For 10 crystals that contain scandium we calculated the minimum optical phonon frequency and volume per atom with PET-OMAD-S+D3(BJ), using UPET 0.3.1. The results are collected in the table below. The mean atomic mass in the table is not a calculated result. It follows directly from the formula.

| crystal | structure | mean atomic mass (u) | min. optical phonon at Γ (cm⁻¹) | volume per atom (Å³) |
|---|---|---|---|---|
| ScInN2 | R-3m | 46.9 | 157.93 | 11.557 |
| ScAl3B4N8 | Pm | 17.6 | 157.54 | 8.555 |
| ScAlGa2N4 | Pm | 33.4 | 135.33 | 11.571 |
| YSc2AlN4 | Cmmm | 32.7 | 133.69 | 10.951 |
| Y2ScInN4 | I4/mmm | 49.2 | 118.45 | 12.862 |
| ScIn2N3 | Cmc2_1 | 52.8 | 90.49 | 14.743 |
| Sc3Al3In2N8 | Cm | 34.8 | 11.93 | 10.438 |
| Sc2AlInN4 | P4mm | 36.0 | -43.84 | 10.663 |
| ScB5N6 | P-62m | 15.3 | -302.11 | 9.221 |
| ScInBN3 | Cm | 35.4 | -357.40 | 11.123 |

The minimum optical phonon frequency and the volume per atom of these crystals do not follow each other in any clear way. Compare ScInN2 (minimum optical phonon frequency 157.93 cm⁻¹) with ScAl3B4N8 (minimum optical phonon frequency 157.54 cm⁻¹). The minimum optical phonon frequency is nearly the same, yet the volume per atom is 11.557 Å³ in one case and 8.555 Å³ in the other. The highest minimum optical phonon frequency in the table belongs to ScInN2, and the lowest minimum optical phonon frequency belongs to ScInBN3. When reading the table, treat a negative phonon frequency as an imaginary frequency. This means the structure, as computed, is not stable in this form.